**Results for crystals of space group Pmn2_1: densities of states near the Fermi level**

Calculations with LDA in GPAW yield the densities of states near the Fermi level of the 8 crystals of space group Pmn2_1 in the table. The crystal structures had been relaxed beforehand with PBE. The column of mean atomic mass is derived from the formula rather than calculated.

| crystal | mean atomic mass (u) | DOS within 0.2 eV of the Fermi level (states/eV per atom) |
|---|---|---|
| ZrPtSi2 | 86 | 0.28 |
| TiPtSi2 | 75 | 0.38 |
| HfPtSi2 | 107 | 0.30 |
| NiAuSi2 | 78 | 0.35 |
| LaAlNiSb | 87 | 0.74 |
| AlNiPtAs | 89 | 0.32 |
| MnCoB2 | 34 | 0.58 |
| NiIrSi2 | 77 | 0.18 |

Of the crystals listed, LaAlNiSb has the highest density of states near the Fermi level, at 0.74 states/eV per atom, and NiIrSi2 the lowest density of states near the Fermi level, at 0.18 states/eV per atom. Across these crystals, the mean atomic mass gives no clear indication of the density of states near the Fermi level.

Among the crystals, 5 contain silicon. Their mean density of states near the Fermi level is 0.30 states/eV per atom, that of the others 0.55 states/eV per atom. In the series TiPtSi2 0.38 states/eV per atom, ZrPtSi2 0.28 states/eV per atom, HfPtSi2 0.30 states/eV per atom, one element descends its group while the density of states near the Fermi level changes direction along the way. Although the mean atomic mass of ZrPtSi2 (86 u) is close to that of LaAlNiSb (87 u), their density of states near the Fermi level differs clearly: 0.28 states/eV per atom against 0.74 states/eV per atom.